In this section we turn to 10 films with (110) faces that contain nitrogen, whose ionisation energy and electron affinity were calculated with PBE using CP2K 2026.2 and are set out in the table below. The crystal structures used here had been relaxed beforehand with PBEsol.

```
crystal         crystal structure                    film  ionisation energy (eV)  electron affinity (eV)
YSc2N3(110)                I4/mmm                   9.3 Å                    3.19                     3.2
GaN(110)              zinc blende                   4.8 Å                    5.58                     4.3
Sc3AlInN5(110)               I4mm                   4.5 Å                    3.81                     3.1
Si2N2O(110)                Cmc2_1                   4.7 Å                    6.93                     3.2
AlN(110)              zinc blende                   7.7 Å                    5.50                     3.2
ScAlN2(110)                P4/mmm                  10.7 Å                    3.68                     2.4
Sc4GaN5(110)                 C2/m                  11.9 Å                    3.51                     2.8
BaLi4N2(110)             I4_1/amd                   6.8 Å                    1.85                     1.8
YScInN3(110)                 I4mm                   4.7 Å                    3.55                     2.9
Ga5B2N7(110)                    –  11 Å, B at the surface                    6.20                     4.9
```

The electron affinity broadly follows the ionisation energy, so that crystals whose ionisation energy is higher tend to have an electron affinity that is larger too. A departure from this tendency is seen for ScAlN2(110) and YSc2N3(110). Of the two, ScAlN2(110) has the higher ionisation energy, 3.68 eV compared with 3.19 eV, whereas its electron affinity, 2.4 eV, is smaller than the 3.2 eV of YSc2N3(110).

The largest electron affinity in the table belongs to Ga5B2N7(110) and the smallest to BaLi4N2(110), the two values being 4.9 eV and 1.8 eV. A mean electron affinity of 4.0 eV is found for the 3 crystals that contain gallium, and of 2.8 eV for the rest.